This table summarizes density, mean nearest-neighbour distance, density of states near the Fermi level and formation energy of 11 crystals of space group P4/mmm, as computed at the r2SCAN level with VASP.

```
crystal,density (g/cm³),mean nearest-neighbour distance (Å),DOS within 0.2 eV of the Fermi level (states/eV per atom),formation energy (eV/atom)
In3Au,9.511,3.05,0.39,-0.08
V6PdPt,9.202,2.61,1.18,-0.19
HgSnSe2,7.854,2.93,0.23,-0.28
HfTaGe2,11.194,2.65,0.48,-0.30
GaInS2,5.096,2.72,0.34,-0.47
ScAs2S4I,3.417,2.53,0.29,-0.56
ZnGa2GeO6,5.797,1.97,0.26,-0.81
ZrTiC2,5.773,2.27,0.13,-0.95
ZrMoN2,8.051,2.23,0.64,-1.08
K2HfMoO6,5.721,2.13,0.11,-2.66
Sc2TiAlO6,4.210,1.99,0.45,-3.08
```

The data show a tendency for mean nearest-neighbour distance to be larger where formation energy is higher. For V6PdPt and GaInS2, the trend is reversed: -0.19 eV/atom against -0.47 eV/atom in formation energy, but 2.61 Å against 2.72 Å in mean nearest-neighbour distance, so the mean nearest-neighbour distance of V6PdPt is smaller.

Likewise, ZnGa2GeO6 shows a higher formation energy than ZrMoN2 (-0.81 eV/atom versus -1.08 eV/atom), while its mean nearest-neighbour distance (1.97 Å) is smaller than that of ZrMoN2 (2.23 Å). The highest formation energy in the table belongs to In3Au (-0.08 eV/atom), the lowest to Sc2TiAlO6 (-3.08 eV/atom).